**Formation energy and Poisson's ratio of crystals that contain tungsten**

Below are 15 crystals that contain tungsten with their formation energy and Poisson's ratio, calculated with SevenNet-0 using SevenNet.

| crystal | formation energy (eV/atom) | Poisson's ratio |
|---|---|---|
| WSiC2 (Cm) | 0.134 | 0.40 |
| TaW3Mo2 (Amm2) | -0.145 | 0.44 |
| NbWMo2 (Heusler) | -0.174 | 0.42 |
| TiTaW2 (P4mm) | -0.192 | 0.45 |
| Ta3WMo2 (Amm2) | -0.199 | 0.43 |
| TiTaW2 (P4/mmm) | -0.208 | 0.42 |
| TiTaW2 (Heusler) | -0.211 | 0.42 |
| TaWMo2 (Heusler) | -0.227 | 0.42 |
| ZrHfWMo3 (R3m) | -0.263 | 0.41 |
| WSi2 (P6_222) | -0.377 | 0.41 |
| WSi2 (I4/mmm) | -0.411 | 0.36 |
| NbWSi4 (Cmmm) | -0.418 | 0.36 |
| ZrWSi2 (Pmc2_1) | -0.523 | 0.38 |
| TiTa4WC6 (C2/m) | -0.575 | 0.35 |
| AlWN2 (P3m1) | -0.602 | 0.39 |

Of all entries, TiTaW2 (P4mm) has the highest Poisson's ratio (0.45) and TiTa4WC6 the lowest Poisson's ratio (0.35). The Poisson's ratio mostly goes up with the formation energy.

Compare WSiC2 and TiTaW2 (P4/mmm). The formation energy is 0.134 eV/atom for WSiC2 and -0.208 eV/atom for TiTaW2 (P4/mmm), so WSiC2 has the higher formation energy. Still, its Poisson's ratio of 0.40 is lower than the 0.42 of TiTaW2 (P4/mmm). WSi2 (I4/mmm) and AlWN2 are another exception. WSi2 (I4/mmm) has the higher formation energy (-0.411 eV/atom against -0.602 eV/atom), yet its Poisson's ratio is lower than that of AlWN2: 0.36 against 0.39. In the table, 5 crystals contain silicon. Their mean Poisson's ratio is 0.38, compared with 0.41 for the rest.